Point defects in crystals that contain indium, maximum atomic spin moment and maximum gap near the Fermi level

I ran revPBE calculations in SIESTA 5.4.2 on 9 point defects in crystals that contain indium to get their maximum atomic spin moment and maximum gap near the Fermi level. The table gives the results. I used structures relaxed with PBEsol as input for these calculations.

| crystal | crystal structure | defect | max. spin moment of an atom (μB) | max. gap near the Fermi level (eV) |
|---|---|---|---|---|
| Rb3InS3 | C2/m | Rb vacancy (next to 6 S), cell of 27 atoms | 0.2 | 2.77 |
| ScGaIn2O6 | R3 | Pb-doped, cell of 40 atoms | 0.2 | 1.45 |
| ScInN2 | P-3m1 | Sc vacancy (site 1 of 2), cell of 35 atoms | 0.2 | 1.29 |
| ScInCu2O4 | P-3m1 | In vacancy, cell of 31 atoms | 0.3 | 1.65 |
| In2O3 | Ia-3 | In vacancy (site 2 of 2), cell of 39 atoms | 0.3 | 1.35 |
| GaIn3O6 | R3 | F interstitial, cell of 41 atoms | 0.1 | 1.32 |
| GaInO3 | P6_3/mmc | Ga vacancy, cell of 29 atoms | 0.5 | 1.53 |
| ZnIn4CdO8 | F-43m | N-doped, cell of 28 atoms | 0.5 | 0.67 |
| Al2GaInO6 | R3 | In vacancy, cell of 39 atoms | 0.5 | 3.07 |

As far as I can tell, the maximum atomic spin moment and the maximum gap near the Fermi level vary independently in this table. The largest maximum gap near the Fermi level here belongs to the In vacancy in Al2GaInO6, at 3.07 eV. At the other end is N-doped ZnIn4CdO8, with 0.67 eV.